# Table of band gap and effective hole mass for crystals of three elements

For 6 crystals of three elements, the band gap and effective hole mass below were calculated with PBEsol+D3(BJ) in SIESTA 5.4.2. Geometries were relaxed with PBE in a preceding step. Mean atomic masses are taken from the formula and were not calculated.

| crystal | band gap (eV) | hole mass (mₑ) | mean atomic mass (u) |
|---|---|---|---|
| Si7SnC8 (P3m1) | 0.7 | 0.59 | 25.7 |
| SiSnC2 (P6_3mc) | 1.0 | 0.47 | 42.7 |
| KInSe2 (I-42d) | 1.4 | 0.62 | 78.0 |
| GeSnC2 (P6_3mc) | 1.4 | 0.31 | 53.8 |
| InPS4 (I-4) | 2.3 | 0.91 | 45.7 |
| Al3InO6 (R3) | 3.4 | 2.31 | 29.2 |

The band gap tends to be larger where the effective hole mass is larger. Compare Si7SnC8 and GeSnC2: the effective hole mass is 0.59 mₑ against 0.31 mₑ, the band gap 0.7 eV against 1.4 eV, so Si7SnC8 combines a larger effective hole mass with a band gap that is smaller. The 3 crystals that contain indium have a mean effective hole mass of 1.28 mₑ, the others one of 0.46 mₑ.